Table of formation energy, volume per atom and density for crystals of two elements

The table holds calculated formation energy, volume per atom and density. It covers 7 crystals of two elements. The calculations used LAK in VASP 6.6.1. The mean atomic mass is taken directly from the formula.

| crystal | formation energy (eV/atom) | volume per atom (Å³) | density (g/cm³) | mean atomic mass (u) |
|---|---|---|---|---|
| SrO (rock salt) | −3.0261 | 17.64 | 4.9 | 51.8 |
| ScIr (CsCl type) | −1.2088 | 17.09 | 11.5 | 118.6 |
| VPt (Pmma) | −0.5938 | 14.40 | 14.2 | 123.0 |
| Ta3Sb (Pm-3n) | −0.1293 | 18.99 | 14.5 | 166.2 |
| Li5Mg3 (Cmmm) | −0.0305 | 20.22 | 1.1 | 13.5 |
| Si5Sn3 (P3m1) | 0.2755 | 25.98 | 4.0 | 62.1 |
| SiSn (I-4m2) | 0.6985 | 22.10 | 5.5 | 73.4 |

Ta3Sb has the highest density in the table, 14.5 g/cm³. Li5Mg3 has the lowest density, 1.1 g/cm³. The mean atomic mass and the density tend to rise together. A higher mean atomic mass usually comes with a higher density. Not every pair fits. For Si5Sn3 the mean atomic mass is 62.1 u and the density is 4.0 g/cm³. For SrO they are 51.8 u and 4.9 g/cm³. The density of Si5Sn3 is lower, although its mean atomic mass is higher. Si5Sn3 has heavier atoms than SrO. Still, Si5Sn3 is the less dense crystal. Its atoms take up more room: 25.98 Å³ against 17.64 Å³. That explains the result fully.